PW91 calculations in FLEUR supply the band gap and effective electron mass for the 7 crystals of space group Fm-3m of this table. All structures come from an earlier relaxation with PBE. The column of mean atomic mass is taken from the formula of each crystal. Band gaps calculated with PW91 are usually smaller than measured ones. These calculations say nothing about whether every crystal listed can be made, and some are known only on paper.

\begin{tabular}{lrrr}
\hline
crystal & band gap (eV) & electron mass (mₑ) & mean atomic mass (u) \\
\hline
KLaTi2O6 & 1.756 & 0.59 & 37.0 \\
Sr2AlSbO6 & 1.903 & 0.28 & 42.0 \\
RbKZn2F6 & 3.725 & 0.43 & 36.9 \\
Ag2SiF6 & 2.395 & 0.51 & 39.8 \\
BaSrHf2O6 & 3.705 & 0.48 & 67.8 \\
K2SiF6 & 7.285 & 0.58 & 24.5 \\
Cs2CdHgCl6 & 0.449 & 0.18 & 79.2 \\
\hline
\end{tabular}

At 7.285 eV, the band gap of K2SiF6 is the largest in the table. That of Cs2CdHgCl6, at 0.449 eV, is the smallest. The mean atomic mass mostly falls as the band gap rises across the table. Compared with KLaTi2O6, BaSrHf2O6 has the larger band gap (3.705 eV against 1.756 eV) and still the higher mean atomic mass (67.8 u against 37.0 u). Averaged over the 3 crystals that contain fluorine, the band gap is 4.468 eV, against 1.953 eV for the rest.